Calculated values of work function and surface energy: films with (100) faces

Listed here are 8 films with (100) faces together with their work function and surface energy, as calculated in VASP at the PBE level.

```
crystal,crystal structure,film,work function (eV),surface energy (J/m²)
WP2(100),Cmc2_1,9.6 Å,4.79,2.33
Mg5CdO6(100),C2/m,4.6 Å,3.84,2.31
Fe3Ni2Pt(100),Cmmm,7.3 Å,4.68,2.26
Ti3Pt3SiGe2(100),I-4m2,6.3 Å,4.31,1.94
Ti3MoN2(100),Imm2,6.3 Å,3.60,1.85
CeRuPO(100),P4/nmm,8.0 Å,3.76,1.50
LaY3P4(100),I4/mmm,11.6 Å,3.83,0.65
Ba2Sb(100),I4/mmm,5.3 Å,2.01,0.28
```

On the whole, the work function tends to be larger where the surface energy is higher. The tendency does not hold for Ti3MoN2(100) and LaY3P4(100). Although Ti3MoN2(100) has a higher surface energy (1.85 J/m², against 0.65 J/m² for LaY3P4(100)), its work function of 3.60 eV is smaller than the 3.83 eV of LaY3P4(100). The highest surface energy here belongs to WP2(100) (2.33 J/m²), and the lowest to Ba2Sb(100) (0.28 J/m²).